# Record of electron affinity and band gap for films that contain nitrogen

Below: electron affinity and band gap for 8 films that contain nitrogen, as calculated with LDA in GPAW. The crystal structures had been relaxed with PBEsol before these calculations.

```json
[
  {"crystal": "AlBN2(11-20)", "crystal structure": "–", "film": "9 Å, Al at the surface", "electron affinity (eV)": 2.701, "band gap (eV)": 2.719},
  {"crystal": "AlGaPN(11-20)", "crystal structure": "P3m1", "film": "3.5 Å", "electron affinity (eV)": 3.373, "band gap (eV)": 2.470},
  {"crystal": "AlBAsN(010)", "crystal structure": "Cm", "film": "5.3 Å", "electron affinity (eV)": 4.011, "band gap (eV)": 1.262},
  {"crystal": "Si3N4(0001)", "crystal structure": "P6_3/m", "film": "5.8 Å", "electron affinity (eV)": 4.134, "band gap (eV)": 2.332},
  {"crystal": "Al3GaIn2N6(10-10)", "crystal structure": "–", "film": "9 Å, In at the surface", "electron affinity (eV)": 4.316, "band gap (eV)": 1.194},
  {"crystal": "GaN(110)", "crystal structure": "zinc blende", "film": "6.4 Å", "electron affinity (eV)": 4.474, "band gap (eV)": 1.704},
  {"crystal": "In2PN(11-20)", "crystal structure": "R3m", "film": "7.6 Å", "electron affinity (eV)": 4.699, "band gap (eV)": 0.593},
  {"crystal": "Ga2AsN(11-20)", "crystal structure": "P3m1", "film": "5.4 Å", "electron affinity (eV)": 4.735, "band gap (eV)": 0.506}
]
```

The table showed a tendency for the electron affinity to be smaller in crystals whose band gap was larger. One case ran the other way: Si3N4(0001), with the larger band gap (2.332 eV against 1.262 eV for AlBAsN(010)), had an electron affinity of 4.134 eV, larger than the 4.011 eV of AlBAsN(010). The electron affinity was largest for Ga2AsN(11-20) (4.735 eV) and smallest for AlBN2(11-20) (2.701 eV).